**Table of defect formation energy and outward shift of the neighbours for point defects in crystals that contain aluminium**

I ran PBEsol calculations in the unnamed plane-wave code for 9 point defects in crystals that contain aluminium, and the table gives the defect formation energy and outward shift of the neighbours that came out of them.

| crystal | crystal structure | defect | defect formation energy (eV) | mean outward shift of neighbours (Å) |
|---|---|---|---|---|
| Hf2AlPt2Sb | I-42d | Hf-on-Pt antisite, cell of 24 atoms | 6.578 | 0.09 |
| La2Al2I | P6_3/mmc | I vacancy, cell of 39 atoms | 4.048 | -0.07 |
| CrAl | P4/nmm | Al vacancy, cell of 31 atoms | 2.501 | -0.03 |
| TiAlRu2 | P4/mmm | Ru-on-Al antisite, cell of 32 atoms | 2.478 | -0.01 |
| TaNbAl6 | Cmmm | Ta-on-Al antisite (site 2 of 3), cell of 32 atoms | 1.703 | 0.00 |
| AlIr | CsCl type | Al vacancy, cell of 63 atoms | 1.659 | 0.01 |
| Al4CuPt3 | R3 | Cu vacancy, cell of 31 atoms | 0.261 | -0.06 |
| Al4GaSb5 | R3m | Ga-on-Al antisite (site 2 of 4), cell of 40 atoms | 0.029 | -0.01 |
| AlGa3Sb4 | Cm | Ga-on-Al antisite (site 1 of 2), cell of 32 atoms | -0.003 | -0.01 |

- The outward shift of the neighbours ranges from -0.07 Å for the I vacancy in La2Al2I to 0.09 Å for the Hf-on-Pt antisite in Hf2AlPt2Sb.
- Knowing the outward shift of the neighbours of a crystal in this table tells me little about its defect formation energy.
- If I take the 3 crystals that contain antimony, their outward shifts of the neighbours average 0.02 Å. For the rest of the table the average is -0.03 Å.

Each defect is neutral, and its energy is taken relative to the pure elements with which atoms are exchanged.